## Calculated minimum direct gaps of crystals with the half-Heusler structure

Calculated minimum direct gaps for 7 crystals with the half-Heusler structure. Method: G0W0@PBE. Code: ABINIT. Structures were relaxed beforehand with a different method, PBEsol. Mean atomic mass here is a formula value, not an output of the runs.

\begin{tabular}{lrr}
\hline
crystal & minimum direct gap (eV) & mean atomic mass (u) \\
\hline
CaHF & 8.59 & 20.03 \\
HfPtSi & 2.67 & 133.89 \\
TiPdSi & 2.07 & 60.79 \\
TiCoSb & 1.88 & 76.19 \\
ZrCoBi & 1.77 & 119.71 \\
NbCoSn & 1.39 & 90.18 \\
LiZnN & 1.29 & 28.78 \\
\hline
\end{tabular}

Checked mean atomic mass against minimum direct gap. No clear relation in this set. CaHF has the largest minimum direct gap in the table, 8.59 eV. LiZnN has the smallest, 1.29 eV.